Listed below are 9 crystals of space group P2/m with their Young's modulus, transverse speed of sound and maximum zone-centre phonon frequency without LO shift, calculated in UPET at the PET-OMat-S level.

<table>
<tr><th>crystal</th><th>Young's modulus (GPa)</th><th>transverse speed of sound (km/s)</th><th>max. phonon at Γ, no LO shift (cm⁻¹)</th></tr>
<tr><td>HfTi2NbN4</td><td>348</td><td>4.03</td><td>548.03</td></tr>
<tr><td>Al3Ga3Fe2</td><td>177</td><td>3.69</td><td>421.48</td></tr>
<tr><td>Ta3NbO8</td><td>264</td><td>3.39</td><td>704.96</td></tr>
<tr><td>WMo3</td><td>313</td><td>3.13</td><td>249.82</td></tr>
<tr><td>MnFe3</td><td>209</td><td>3.13</td><td>313.36</td></tr>
<tr><td>FeCo2Ni</td><td>215</td><td>3.10</td><td>293.51</td></tr>
<tr><td>NaScZn4As4</td><td>86</td><td>2.57</td><td>221.26</td></tr>
<tr><td>Fe7Co5Ni2</td><td>133</td><td>2.42</td><td>283.79</td></tr>
<tr><td>CoNi2Pt3</td><td>233</td><td>2.38</td><td>236.73</td></tr>
</table>

HfTi2NbN4 shows the highest transverse speed of sound in the table, 4.03 km/s. The lowest transverse speed of sound, 2.38 km/s, belongs to CoNi2Pt3. The maximum zone-centre phonon frequency without LO shift and the transverse speed of sound tend to rise together: where the maximum zone-centre phonon frequency without LO shift is higher, the transverse speed of sound is mostly higher as well. The tendency does not hold for FeCo2Ni compared with WMo3. Although the maximum zone-centre phonon frequency without LO shift of FeCo2Ni is higher, at 293.51 cm⁻¹ against 249.82 cm⁻¹, its transverse speed of sound of 3.10 km/s is lower than the 3.13 km/s of WMo3. The mean transverse speed of sound is 2.63 km/s among the 3 crystals that contain cobalt and 3.32 km/s among the others.